The data cover 10 crystals that contain cobalt. Their formation energy, volume per atom and maximum atomic spin moment were computed in VASP at the PBE level.

```
crystal,structure,formation energy (eV/atom),volume per atom (Å³),max. spin moment of an atom (μB)
HfCoNiSi2,C2,-0.749,13.49,0.28
Ti6Co8Ni8Ge7,Fm-3m,-0.429,12.62,0.00
Nb2Co21B6,Fm-3m,-0.265,9.96,1.60
TiNbCo6,P4/mmm,-0.216,11.86,1.05
Co2NiSi2,P-4c2,-0.130,12.05,0.45
Y2Mn5Fe6Co6,R-3m,-0.015,12.80,1.96
MnZn12Co,Cmmm,0.006,15.08,2.96
Co3Ni4Cu3,P4mm,0.033,11.18,1.70
VMn2Co6Pd3,R-3m,0.037,12.49,2.83
Ca2CoGe3,P6/mmm,0.308,27.47,1.45
```

- Among these crystals, the formation energy is highest for Ca2CoGe3 (0.308 eV/atom). It is lowest for HfCoNiSi2 (-0.749 eV/atom).
- The maximum atomic spin moment mostly rises with the formation energy. Crystals with a higher formation energy usually show a larger maximum atomic spin moment.
- Ca2CoGe3 and Y2Mn5Fe6Co6 form an exception. The formation energy of Ca2CoGe3 is 0.308 eV/atom, against -0.015 eV/atom for Y2Mn5Fe6Co6. The maximum atomic spin moment of Ca2CoGe3 is 1.45 μB, which is smaller than the 1.96 μB of Y2Mn5Fe6Co6.

PBE usually gives volumes slightly larger than measured. Densities are therefore slightly too low.